## Lattice parameter a and formation energy of crystals of space group Pmm2 that contain phosphorus: calculated values

For 11 crystals of space group Pmm2 that contain phosphorus, the lattice parameter a and formation energy were calculated with LDA, using SIESTA 5.4.2. The results are collected in the following table.

| crystal | a (Å) | formation energy (eV/atom) |
|---|---|---|
| TaNbP2 | 3.270 | −1.070 |
| TaNb3As2P2 | 3.360 | −0.890 |
| HfTiCuP3 | 3.393 | −0.811 |
| Al3Ga3P5N | 3.743 | −0.475 |
| Ga2B2PN3 | 3.027 | −0.321 |
| Al3P5N8 | 3.408 | −0.304 |
| Ga2In2AsP3 | 4.017 | −0.268 |
| AlGaSbP | 4.074 | −0.250 |
| In4SbAsP2 | 4.276 | −0.148 |
| AlGaBiP | 4.133 | −0.107 |
| In4BiSbP2 | 4.376 | −0.049 |

The formation energy and the lattice parameter a went largely together: a higher formation energy usually came with a larger lattice parameter a. An exception was found in Ga2B2PN3 and TaNb3As2P2. Although the formation energy was higher for Ga2B2PN3 (−0.321 eV/atom) than for TaNb3As2P2 (−0.890 eV/atom), the lattice parameter a of Ga2B2PN3 was smaller: 3.027 Å against 3.360 Å. The lattice parameter a ranged from 3.027 Å for Ga2B2PN3 to 4.376 Å for In4BiSbP2.